We report the distance to the site's neighbours and change in volume per atom of 10 point defects in crystals that contain gallium. Each value was calculated with PBE, as implemented in GPAW 26.7.0.

| crystal | crystal structure | defect | mean distance to neighbours (Å) | change in volume (%) |
|---|---|---|---|---|
| AlGa | R-3m | Sn-doped, cell of 32 atoms | 3.0253 | 2.54 |
| Ga | Cmce | 6.25% Pb, +2.4% biaxial strain in the (100) plane | 3.0063 | 4.64 |
| GaInSb2 | P-4m2 | 25% Cd | 2.7929 | -0.79 |
| GaInCu2Se4 | I-4 | Ge-doped, cell of 32 atoms | 2.5878 | 0.88 |
| Al2Ga2BiAs3 | Pm | S-doped, cell of 32 atoms | 2.5672 | 0.41 |
| Al3Ga3SbAs5 | P3m1 | 16.7% Ge | 2.5629 | 0.85 |
| Ga3Sb2As | P3m1 | Ge-doped, cell of 24 atoms | 2.5096 | -0.13 |
| GaAs | I-4m2 | 6.25% Ge, +1% biaxial strain in the (001) plane | 2.4683 | -0.03 |
| Ga3InAs4 | R3m | Be-doped, cell of 32 atoms | 2.3366 | -2.22 |
| GaAlAs2 | R3m | Be-doped, cell of 32 atoms | 2.3183 | -1.76 |

Crystals with a larger distance to the site's neighbours tend to have a larger change in volume per atom as well. The trend does not hold for GaInSb2 with 25% Cd and Al3Ga3SbAs5 with 16.7% Ge. Although the distance to the site's neighbours of GaInSb2 with 25% Cd is larger (2.7929 Å compared with 2.5629 Å), its change in volume per atom is smaller, at -0.79 % against 0.85 %. The largest change in volume per atom in the set belongs to Ga with 6.25% Pb, at 4.64 %, while Be-doped Ga3InAs4 has the smallest change in volume per atom, at -2.22 %.